The table that follows reports the maximum shift of a host atom, defect formation energy and outward shift of the neighbours of 8 point defects in crystals that contain nitrogen, each calculated with PET-OMAD-S in UPET 0.3.1.

```
crystal   crystal structure                                                                   defect  max. shift of a host atom (Å)  defect formation energy (eV)  mean outward shift of neighbours (Å)
YSc2N3                P-3m1                                              Y vacancy, cell of 23 atoms                          0.134                         8.861                                 0.131
YScIn2N4               R-3m                                       Y-on-Sc antisite, cell of 32 atoms                          0.064                         0.224                                 0.064
Ti4CN3                 Cmmm                                N vacancy (site 1 of 2), cell of 31 atoms                          0.064                         2.884                                 0.058
Ti2AlN                 Cmcm  Ti vacancy, −0.5% biaxial strain in the (10-10) plane, cell of 31 atoms                          0.069                         3.559                                 0.054
ZrHf3N4               Pm-3m                                      Zr-on-Hf antisite, cell of 32 atoms                          0.037                        -0.141                                 0.036
HfTaN2                P-6m2                                      Hf-on-Ta antisite, cell of 36 atoms                          0.037                        -1.238                                 0.035
TiMo3CN3               P3m1                                N vacancy (site 2 of 3), cell of 31 atoms                          0.043                         2.980                                 0.013
AlGaAsN                P3m1                                      Ga-on-Al antisite, cell of 36 atoms                          0.033                         0.619                                 0.002
```

The values of the outward shift of the neighbours span from 0.002 Å, found for the Ga-on-Al antisite in AlGaAsN, to 0.131 Å, found for the Y vacancy in YSc2N3. There is a broad tendency for the outward shift of the neighbours to be larger in crystals whose maximum shift of a host atom is larger. An exception is the Ti vacancy in Ti2AlN: its maximum shift of a host atom is larger than that of the Y-on-Sc antisite in YScIn2N4 (0.069 Å against 0.064 Å), yet its outward shift of the neighbours is smaller (0.054 Å against 0.064 Å). All defects considered are neutral, with energies given for atoms exchanged with the pure elements.